Calculated bulk modulus and elastic constant C11 of crystals that contain tin

Listed below are 10 crystals that contain tin together with their bulk modulus and elastic constant C11, as calculated with SevenNet-l3i5 using SevenNet.

```
crystal    structure  bulk modulus (GPa)  C11 (GPa)
Si4SnC5          R3m               209.0      376.4
TiGe2SnO6     P4/mmm               185.6      285.4
CoSn       CsCl type               154.8      172.9
CaSn2PbO6     P4/mmm               145.4      271.5
Cu6PdSn       P4/mmm               134.4      179.3
Ge3Sn3N8         P-6               114.1      180.6
ZrHf2SnS8        R3m                63.3      124.4
ZnCdNiSn        P3m1                58.9       74.8
ZnSnAs2        I-42d                49.9       66.8
SnS2O6          Pa-3                43.0       59.9
```

Crystals with a higher elastic constant C11 tend to have a higher bulk modulus as well. Ge3Sn3N8 and CoSn run against this tendency. Ge3Sn3N8 has the higher elastic constant C11 of the two (180.6 GPa and 172.9 GPa), while its bulk modulus is lower (114.1 GPa and 154.8 GPa). Of all entries, Si4SnC5 shows the highest bulk modulus and SnS2O6 the lowest, with values of 209.0 GPa and 43.0 GPa.